# Crystals that contain cobalt: densities of states near the Fermi level

We report calculated densities of states near the Fermi level for 10 crystals that contain cobalt. Calculations used r2SCAN in VASP 6.6.1. Input structures were relaxed with PBEsol in a separate step. Mean atomic mass is determined by the formula and was not computed.

<table>
<tr><th>crystal</th><th>structure</th><th>mean atomic mass (u)</th><th>DOS within 0.2 eV of the Fermi level (states/eV per atom)</th></tr>
<tr><td>CoNiSiGe</td><td>P2_1/m</td><td>55</td><td>0.34</td></tr>
<tr><td>Co5Ni2Cu</td><td>P3m1</td><td>59</td><td>0.76</td></tr>
<tr><td>TiTaAl3Co</td><td>Amm2</td><td>61</td><td>0.50</td></tr>
<tr><td>V2CoSe4</td><td>C2/m</td><td>68</td><td>0.62</td></tr>
<tr><td>CoSe</td><td>NiAs type</td><td>69</td><td>0.81</td></tr>
<tr><td>Co2AsI</td><td>P-6m2</td><td>80</td><td>0.67</td></tr>
<tr><td>Fe2CoIr</td><td>Cmmm</td><td>91</td><td>0.63</td></tr>
<tr><td>Co2NiIr</td><td>P-6m2</td><td>92</td><td>0.78</td></tr>
<tr><td>Co2Pd5Pt</td><td>Pm</td><td>106</td><td>0.84</td></tr>
<tr><td>CoPdPtRu</td><td>Pmmm</td><td>115</td><td>0.85</td></tr>
</table>

CoPdPtRu has the highest density of states near the Fermi level in the table (0.85 states/eV per atom), and CoNiSiGe has the lowest density of states near the Fermi level (0.34 states/eV per atom). Crystals with a higher mean atomic mass tend to have a higher density of states near the Fermi level. For V2CoSe4 and Co5Ni2Cu the trend does not hold: V2CoSe4 has the higher mean atomic mass (68 u, 59 u for Co5Ni2Cu), and its density of states near the Fermi level of 0.62 states/eV per atom is lower than the 0.76 states/eV per atom of Co5Ni2Cu.